The table lists the density, formation energy and mean nearest-neighbour distance of 9 crystals of space group P3m1 that contain oxygen, calculated with PBEsol in Quantum ESPRESSO. Unlike the calculated properties, the mean atomic mass requires nothing beyond the formula.

\begin{tabular}{lrrrr}
\hline
crystal & density (g/cm³) & formation energy (eV/atom) & mean atomic mass (u) & mean nearest-neighbour distance (Å) \\
\hline
CuHgO2 & 9.024 & -0.2593 & 74 & 1.99 \\
ZnCoSO & 4.923 & -0.5423 & 43 & 2.04 \\
Zn4CoO5 & 5.804 & -1.2143 & 40 & 1.94 \\
K3NaTeSO8 & 3.159 & -1.6323 & 31 & 1.93 \\
LaYIn2O6 & 6.887 & -2.4896 & 55 & 2.26 \\
TiSi2GeO8 & 2.159 & -2.5393 & 25 & 1.66 \\
ZrSi2GeO8 & 2.326 & -2.5419 & 29 & 1.67 \\
HfSi2GeO8 & 2.931 & -2.5715 & 36 & 1.67 \\
Zr2SiGeO8 & 2.397 & -2.5923 & 34 & 1.76 \\
\hline
\end{tabular}

LaYIn2O6 has the largest mean nearest-neighbour distance in the table (2.26 Å). The smallest mean nearest-neighbour distance is found for TiSi2GeO8 (1.66 Å). Crystals with a larger mean nearest-neighbour distance tend to have a higher density. Compare ZnCoSO (mean nearest-neighbour distance 2.04 Å, density 4.923 g/cm³) with CuHgO2 (mean nearest-neighbour distance 1.99 Å, density 9.024 g/cm³). The mean nearest-neighbour distance is larger for ZnCoSO, but the density is lower, contrary to the tendency.